# Calculated volumes per atom for crystals that contain cadmium

Here are 10 crystals that contain cadmium with their volumes per atom. These values come from rVV10 calculations run in the unnamed plane-wave code. Unlike the other columns, the mean atomic mass is simply worked out from the formula.

```
crystal         structure  volume per atom (Å³)  mean atomic mass (u)
CdPbO2               P4mm                  18.6                    88
CaCdPF             P4/nmm                  18.8                    51
ZnCdO2             P4/mmm                  12.2                    52
CdSnO2                 Cm                  16.6                    66
CdGe2SnO5            P3m1                  15.1                    51
CdPbO2             P4/mmm                  16.1                    88
CdAu            CsCl type                  19.8                   155
CdSnTe2             P-6m2                  41.2                   122
CdSn5Se6             Cmm2                  28.9                    98
CdH14C14N2Cl2O        P-1                  10.9                    12
```

Looking down the columns, crystals with a larger volume per atom usually also show a higher mean atomic mass. For CaCdPF and CdPbO2 (P4/mmm), the volume per atom is 18.8 Å³ and 16.1 Å³, and the mean atomic mass is 51 u and 88 u. Here the crystal with the larger volume per atom has the lower mean atomic mass, against the tendency.

A word of caution: this kind of calculation says nothing about whether each crystal can actually be made, and some are known only on paper.